Calculated volume per atom and density for elemental crystals

The following table gives the volume per atom and density of 9 elemental crystals. The values are results of PBEsol+D3(BJ)+ATM calculations carried out in GPAW.

| crystal | volume per atom (Å³) | density (g/cm³) |
|---|---|---|
| Cu (fcc) | 11.1 | 9.5 |
| Cu (P6_3/mmc) | 11.1 | 9.5 |
| Pt (fcc) | 14.7 | 22.0 |
| Ag (hcp) | 16.2 | 11.1 |
| Ge (Cmcm) | 17.6 | 6.8 |
| As (Pm-3m) | 18.8 | 6.6 |
| In (fcc) | 24.2 | 7.9 |
| Sn (I4_1/amd) | 25.6 | 7.7 |
| I (Cmce) | 36.3 | 5.8 |

The density and the volume per atom broadly run against each other: crystals whose density is higher mostly have a smaller volume per atom. An exception is In: its density is higher than that of Ge (7.9 g/cm³ against 6.8 g/cm³), yet its volume per atom is larger (24.2 Å³ against 17.6 Å³). Density is mean atomic mass over volume per atom, so the heavier atoms of In (114.82 u against 72.63 u for Ge) account for its higher density, even though its volume per atom is larger. Of the crystals in the table, Pt has the highest density, at 22.0 g/cm³, and I the lowest, at 5.8 g/cm³.